## Point defects in crystals that contain tin: density of states near the Fermi level, distance to the site's neighbours and change in volume per atom

We calculate the density of states near the Fermi level, distance to the site's neighbours and change in volume per atom of 15 point defects in crystals that contain tin with PBEsol, using VASP, and collect the results in the table below.

```
crystal    crystal structure                      defect  DOS within 0.4 eV of the Fermi level (states/eV per atom)  mean distance to neighbours (Å)  change in volume (%)
SnC                     Pnnm                      25% As                                                       0.26                             2.10                -4.199
SiSn                    P3m1  Co-doped, cell of 24 atoms                                                       0.31                             2.35                -2.244
K2Mg5Sn3              I4/mmm                      10% Au                                                       0.40                             3.17                -1.554
SnSb               rock salt  Si-doped, cell of 32 atoms                                                       0.48                             2.87                -1.478
Pt2SnPb7                  Cm                    14.3% Sb                                                       0.50                             3.41                -1.096
Nb3Sn                  Pm-3n                    12.5% Zn                                                       1.18                             2.87                -1.009
Si2GeSn                 P3m1                    11.1% Mg                                                       0.13                             2.56                -0.601
Cu3Ag3Sn2               Pmm2                    12.5% In                                                       0.27                             2.87                -0.199
Si5Ge3Sn2                R3m                      25% Sb                                                       0.22                             2.61                 0.103
Cu3Au3Sn2               Amm2                    8.33% Zn                                                       0.29                             2.87                 0.246
YAuSn                 P6_3mc                      25% Cd                                                       0.32                             2.96                 1.045
Au5Sn                    R32  Lu-doped, cell of 24 atoms                                                       0.32                             2.97                 1.661
WGe2SnO8                Cmm2   B-doped, cell of 24 atoms                                                       0.22                             2.03                 1.785
MgSnAs2                  R3m                      25% In                                                       0.17                             2.64                 1.885
TaSiSnC                 Pmm2                      25% Al                                                       0.41                             2.97                 2.252
```

- Of all crystals in the table, Nb3Sn with 12.5% Zn has the highest density of states near the Fermi level (1.18 states/eV per atom) and Si2GeSn with 11.1% Mg the lowest (0.13 states/eV per atom).
- As a rule, where the density of states near the Fermi level is higher, the distance to the site's neighbours is larger too.
- The tendency does not hold for Nb3Sn with 12.5% Zn and K2Mg5Sn3 with 10% Au. With 1.18 states/eV per atom against 0.40 states/eV per atom, Nb3Sn with 12.5% Zn has the higher density of states near the Fermi level, yet its distance to the site's neighbours (2.87 Å) is smaller than that of K2Mg5Sn3 with 10% Au (3.17 Å).